For 12 crystals of space group R-3m I have computed the band gap and elastic constant C13 with r2SCAN, using GPAW 26.7.0. The results are collected in the table below.

| crystal | band gap (eV) | C13 (GPa) |
|---|---|---|
| AlNi | 0.00 | 92 |
| ScTlSe2 | 0.88 | 30 |
| MoB3 | 0.00 | 157 |
| AuPt | 0.00 | 165 |
| LaTlS2 | 2.32 | 30 |
| Rh3Pb2Te2 | 0.00 | 51 |
| LaTlSe2 | 1.96 | 27 |
| HfZn3Ga3 | 0.00 | 40 |
| Al3GaH12 | 2.59 | 11 |
| Cs4SeS | 2.23 | 12 |
| GaIn3H12 | 0.88 | 11 |
| Cd | 0.00 | 48 |

The mean elastic constant C13 is 21 GPa for the 3 crystals that contain gallium and 68 GPa for all the others. A higher elastic constant C13 goes, in most cases, with a smaller band gap. A counterexample: LaTlS2 (elastic constant C13 30 GPa, band gap 2.32 eV) and GaIn3H12 (elastic constant C13 11 GPa, band gap 0.88 eV). The elastic constant C13 of LaTlS2 is higher, yet its band gap is larger.